Here you find 8 point defects in crystals that contain cobalt. For each of them, the change in volume per atom, maximum atomic spin moment and distance to the site's neighbours were calculated with PBE in Quantum ESPRESSO, and the table shows the results.

| crystal | crystal structure | defect | change in volume (%) | max. spin moment of an atom (μB) | mean distance to neighbours (Å) |
|---|---|---|---|---|---|
| CaCo4O8 | R-3m | Cl-doped, cell of 26 atoms | 1.10 | 0.40 | 2.357 |
| Ti4Al7Co | Pmmm | 14.3% Zn | -0.77 | 1.09 | 2.804 |
| Al2CoRh | P4/mmm | 25% Zn | 3.26 | 0.50 | 2.614 |
| Al4CoNi3 | Fmmm | 12.5% Cd | 3.73 | 0.54 | 2.585 |
| CoPtO2 | R-3m | 14.3% Fe, −2.25% biaxial strain in the (0001) plane | 0.23 | 0.70 | 1.900 |
| TaNbCo6 | P4/mmm | 16.7% Cu | 1.77 | 0.40 | 2.582 |
| Mn3Co3Si2 | R-3m | 16.7% Cu | 1.81 | 2.82 | 2.464 |
| VCo2Sn | Heusler | Ta-doped, cell of 32 atoms | 1.14 | 1.13 | 2.610 |

If you sort the crystals by maximum atomic spin moment, the distance to the site's neighbours column shows no clear pattern.